**Formation energy, lattice parameter c and volume per atom of crystals of the NiAs type that contain arsenic**

The table below lists formation energy, lattice parameter c and volume per atom for 8 crystals of the NiAs type that contain arsenic. All values were calculated with r2SCAN in the unnamed code.

```
crystal	formation energy (eV/atom)	c (Å)	volume per atom (Å³)
LaAs	-1.641	7.5843	30.656
ZrAs	-1.282	6.5816	20.954
VAs	-0.536	6.4399	15.092
AlAs	-0.316	5.9331	18.079
InAs	-0.106	6.7512	23.285
GaAs	-0.004	6.3079	19.107
CdAs	0.120	6.0360	22.668
BAs	1.045	5.4385	12.448
```

The largest lattice parameter c belongs to LaAs, with 7.5843 Å. The smallest belongs to BAs, with 5.4385 Å. Crystals with a larger lattice parameter c mostly have a larger volume per atom as well. It is a tendency, not a strict rule. VAs is one case that doesn't fit. Its lattice parameter c of 6.4399 Å is larger than the 6.0360 Å of CdAs. Its volume per atom of 15.092 Å³ is smaller than the 22.668 Å³ of CdAs.